This entry collects 11 point defects in crystals that contain aluminium. For each one I list the density of states near the Fermi level and maximum atomic spin moment, calculated in the unnamed plane-wave code at the r2SCAN+rVV10 level. The crystal structures had been relaxed with r2SCAN before these calculations.

```
crystal   crystal structure                                              defect  DOS within 0.4 eV of the Fermi level (states/eV per atom)  max. spin moment of an atom (μB)
MnAl                 P4/mmm                          Cd-doped, cell of 32 atoms                                                        0.5                               3.1
TiAlCu2             Heusler                          Mn-doped, cell of 32 atoms                                                        0.4                               4.0
V3Al2WC2               P3m1                          Mn-doped, cell of 32 atoms                                                        0.5                               2.8
AlFe3                 Fm-3m                          Co-doped, cell of 32 atoms                                                        0.8                               2.7
Al2GaCo3             P4/mmm                          Pb-doped, cell of 24 atoms                                                        0.4                               0.7
VAlCo2              Heusler                        Co vacancy, cell of 31 atoms                                                        0.4                               1.2
TaAlCo2             Heusler                          Ir-doped, cell of 32 atoms                                                        0.2                               1.3
ThAl8Fe4             I4/mmm  Fe-on-Al antisite (14-fold site), cell of 26 atoms                                                        0.5                               2.9
AlNi7                 Fm-3m                    B interstitial, cell of 33 atoms                                                        0.9                               0.9
Mn3Al10            P6_3/mmc          close pair of Ga dopants, cell of 26 atoms                                                        0.4                               2.2
AlCu3Pt4             I4/mmm                          Co-doped, cell of 32 atoms                                                        0.4                               2.0
```

- The maximum atomic spin moment runs from 0.7 μB for Pb-doped Al2GaCo3 up to 4.0 μB for Mn-doped TiAlCu2.
- I checked whether the density of states near the Fermi level tracks the maximum atomic spin moment, and in this set it does not in any clear way.
- Averaged over the 3 crystals that contain cobalt, the maximum atomic spin moment is 1.1 μB. For the rest it is 2.6 μB.